## Computed maximum shift of a host atom, outward shift of the neighbours and defect formation energy in point defects in crystals that contain carbon

Below are 9 point defects in crystals that contain carbon. Their maximum shift of a host atom, outward shift of the neighbours and defect formation energy come from MACE-MPA-0 calculations run in MACE 0.3.16.

```
crystal    crystal structure                                                                defect  max. shift of a host atom (Å)  mean outward shift of neighbours (Å)  defect formation energy (eV)
ZrHfCN                Pmn2_1                                          Zr vacancy, cell of 31 atoms                           0.14                                 0.095                           5.6
WC                   WC type   W vacancy, −3% biaxial strain in the (0001) plane, cell of 35 atoms                           0.09                                 0.038                           4.4
Al4C3                   R-3m                            Al vacancy (1-fold site), cell of 27 atoms                           0.28                                 0.285                           3.4
TaSi4C5                  R3m                      Si-on-C antisite (site 5 of 5), cell of 40 atoms                           0.63                                 0.291                           3.1
SiGeSn2C4              P-4m2                                   Sn-on-Si antisite, cell of 32 atoms                           0.22                                 0.212                           1.9
Hf6Al2CN                C2/m             Al-on-Hf antisite (next to 1 C and 1 N), cell of 30 atoms                           0.21                                -0.017                           1.5
Si9GeC2                   Pm                      Si-on-C antisite (site 1 of 2), cell of 24 atoms                           0.40                                 0.275                           0.1
ZrTiC2                P4/mmm                                   Zr-on-Ti antisite, cell of 32 atoms                           0.06                                 0.058                          -0.3
HfC                   I4/mmm  C vacancy, +0.5% biaxial strain in the (001) plane, cell of 31 atoms                           0.10                                 0.094                          -0.6
```

The largest maximum shift of a host atom in the set belongs to the Si-on-C antisite in TaSi4C5 at 0.63 Å, the smallest to the Zr-on-Ti antisite in ZrTiC2 at 0.06 Å. Sorting by maximum shift of a host atom roughly sorts by outward shift of the neighbours as well, in the same direction. This does not hold for the Al-on-Hf antisite in Hf6Al2CN against the Zr-on-Ti antisite in ZrTiC2. With 0.21 Å its maximum shift of a host atom is larger than the 0.06 Å of the Zr-on-Ti antisite in ZrTiC2, but its outward shift of the neighbours is smaller: -0.017 Å compared with 0.058 Å. Taking only the 3 crystals that contain silicon, the mean maximum shift of a host atom comes to 0.42 Å, against 0.15 Å for the remaining ones. The energies listed are for neutral defects, where atoms are exchanged with the pure elements.